This table holds calculated Debye temperature and mean nearest-neighbour distance for 7 crystals of space group R-3m. The calculations used PBEsol as implemented in VASP.

```
crystal,elastic Debye temperature (K),mean nearest-neighbour distance (Å)
K4HgP2,180.6,2.89
Y2C,284.9,2.45
Nb2AlN,303.6,2.35
GaN,579.4,1.74
YHfN2,584.2,2.29
Mg2AlGa3O8,636.0,1.95
Mg5Zn2O7,734.6,2.11
```

The largest mean nearest-neighbour distance belongs to K4HgP2, at 2.89 Å. The smallest mean nearest-neighbour distance belongs to GaN, at 1.74 Å. Where the mean nearest-neighbour distance is larger, the Debye temperature is usually lower. Mg5Zn2O7 runs against this: its mean nearest-neighbour distance is larger than that of GaN (2.11 Å against 1.74 Å), yet its Debye temperature is higher (734.6 K against 579.4 K).